## Volume per atom and maximum atomic spin moment for crystals of space group Pna2_1

For 8 crystals of space group Pna2_1, the table shows volume per atom and maximum atomic spin moment. These are results of PBE+U calculations run in VASP. Mean atomic mass is taken from the formula rather than calculated.

```
crystal,volume per atom (Å³),mean atomic mass (u),max. spin moment of an atom (μB)
KNiPO4,14.6,28,1.8
RbVGeO4,18.1,39,1.9
RbCoAsO4,17.6,40,2.7
CsCoSiO4,17.7,41,3.0
VWO4,11.3,50,1.9
CsRbMnF4,20.9,50,4.6
KMnBiO4,18.7,52,3.0
CsMnSnO4,20.8,53,3.8
```

The smallest maximum atomic spin moment is that of KNiPO4, 1.8 μB. The largest is that of CsRbMnF4, 4.6 μB. The volume per atom and the maximum atomic spin moment broadly rise together in this table. RbVGeO4 goes against this. Its volume per atom is larger than that of RbCoAsO4 (18.1 Å³ against 17.6 Å³), yet its maximum atomic spin moment is smaller (1.9 μB against 2.7 μB). Among the crystals, the 3 that contain caesium average 3.8 μB in maximum atomic spin moment. The others average 2.3 μB.